Calculated gap between filled and empty levels and maximum shift of a host atom of point defects in crystals that contain bromine

Below are the gap between filled and empty levels and maximum shift of a host atom of 9 point defects in crystals that contain bromine. All values come from calculations with PBE+D3(BJ) in VASP.

| crystal | crystal structure | defect | gap between filled and empty levels (eV) | max. shift of a host atom (Å) |
|---|---|---|---|---|
| SbSBr | Pnma | Sb vacancy, cell of 23 atoms | 0.179 | 2.2 |
| TiPBr | P3m1 | Ti vacancy, cell of 26 atoms | 0.234 | 1.2 |
| CdHg3I3Br5 | Pmm2 | Hg interstitial, cell of 25 atoms | 1.167 | 1.1 |
| BeBr2 | Ibam | Br vacancy, cell of 29 atoms | 1.601 | 0.3 |
| SnPb2I4Br2 | P3m1 | Pb vacancy (next to 3 Br and 3 I), cell of 35 atoms | 0.000 | 0.3 |
| SbBrO | P4/nmm | Sb vacancy, cell of 23 atoms | 0.000 | 0.2 |
| AgSbBr4 | P2/m | Ag vacancy, cell of 23 atoms | 0.082 | 0.2 |
| Hf2BrN2Cl | R3m | N vacancy (site 2 of 2), cell of 23 atoms | 0.000 | 0.1 |
| MgBr2 | CdI2 type | Mg vacancy, −0.5% biaxial strain in the (0001) plane, cell of 26 atoms | 0.000 | 0.0 |

As a tendency, a larger gap between filled and empty levels goes with a larger maximum shift of a host atom. A few crystals may depart from it. Not every pair follows the tendency. The Br vacancy in BeBr2 has the larger gap between filled and empty levels (1.601 eV, compared with 0.179 eV for the Sb vacancy in SbSBr), yet its maximum shift of a host atom is smaller (0.3 Å, compared with 2.2 Å).